Table of mean nearest-neighbour distance, density and band gap for crystals that contain antimony

The table below lists the mean nearest-neighbour distance, density and band gap of 12 crystals that contain antimony, calculated with PBE+D3 in Quantum ESPRESSO. The column for mean atomic mass needs no calculation, since it follows from the chemical formula. Some of the crystals here exist only on paper, and calculations of this kind cannot show whether all of them can be made.

| crystal | structure | mean nearest-neighbour distance (Å) | density (g/cm³) | mean atomic mass (u) | band gap (eV) |
|---|---|---|---|---|---|
| Sb2Te3 | R-3m | 3.0530 | 6.4 | 125.26 | 0.00 |
| InSb | zinc blende | 2.8497 | 5.5 | 118.29 | 0.00 |
| Sb2TeSe2 | R3m | 2.9227 | 6.1 | 105.81 | 0.34 |
| SrCuSb | half-Heusler | 2.9059 | 6.0 | 90.98 | 0.00 |
| Zn3Sb2 | Pn-3m | 2.7200 | 5.9 | 87.93 | 0.00 |
| Cs2AgSbCl6 | Fm-3m | 2.9019 | 3.8 | 70.81 | 1.35 |
| MgCuSb | half-Heusler | 2.6638 | 6.0 | 69.87 | 0.00 |
| InBSbN | P-6m2 | 2.1067 | 5.4 | 65.35 | 0.00 |
| Al4Sb3P | P-43m | 2.5221 | 3.9 | 63.02 | 0.84 |
| Al2SbAs | P3m1 | 2.5291 | 4.0 | 62.66 | 0.32 |
| AlBSbN | P-6m2 | 2.0051 | 4.2 | 43.39 | 0.00 |
| LiSbO2 | P3m1 | 2.1019 | 4.4 | 40.17 | 1.43 |

Sb2Te3 shows the largest mean nearest-neighbour distance in the table (3.0530 Å), while the smallest belongs to AlBSbN (2.0051 Å). The mean atomic mass and the mean nearest-neighbour distance tend to rise together: a higher mean atomic mass usually comes with a larger mean nearest-neighbour distance. For InSb (mean atomic mass 118.29 u, mean nearest-neighbour distance 2.8497 Å) and SrCuSb (mean atomic mass 90.98 u, mean nearest-neighbour distance 2.9059 Å), the tendency fails: the higher mean atomic mass belongs to InSb, yet its mean nearest-neighbour distance is smaller.